**Mean nearest-neighbour distance and density of crystals of three elements**

Below you will find 11 crystals of three elements, together with their mean nearest-neighbour distance and density. These numbers were calculated using the unnamed plane-wave code and r2SCAN+rVV10. Bear in mind that the mean atomic mass needs no calculation of this kind, since it comes straight from the formula.

| crystal | mean nearest-neighbour distance (Å) | density (g/cm³) | mean atomic mass (u) |
|---|---|---|---|
| AlB5N6 (P-62m) | 1.48 | 2.407 | 13.8 |
| In3BN4 (P3m1) | 1.93 | 6.479 | 51.4 |
| HfNb3O8 (Imm2) | 2.00 | 6.772 | 48.8 |
| BaTiO3 (P4mm) | 2.09 | 6.053 | 46.6 |
| Sr2TiO4 (I4/mmm) | 2.10 | 5.057 | 41.0 |
| MgGa2Se4 (R-3m) | 2.41 | 4.738 | 68.5 |
| Si5Ge7Sn2 (Imm2) | 2.42 | 4.568 | 63.3 |
| CdCo2Si (P4/mmm) | 2.43 | 8.783 | 64.6 |
| LiIr2Si (Heusler) | 2.49 | 14.615 | 104.9 |
| GaAlSb2 (P-4m2) | 2.65 | 4.898 | 85.1 |
| MgCdTe2 (P-4m2) | 2.79 | 4.788 | 98.0 |

Broadly speaking, where the mean atomic mass is higher, the mean nearest-neighbour distance is larger as well. Compared with Sr2TiO4, In3BN4 has the higher mean atomic mass (51.4 u against 41.0 u), yet its mean nearest-neighbour distance of 1.93 Å is smaller than the 2.10 Å of Sr2TiO4. The largest mean nearest-neighbour distance in this table is that of MgCdTe2, 2.79 Å, while the smallest is that of AlB5N6, 1.48 Å.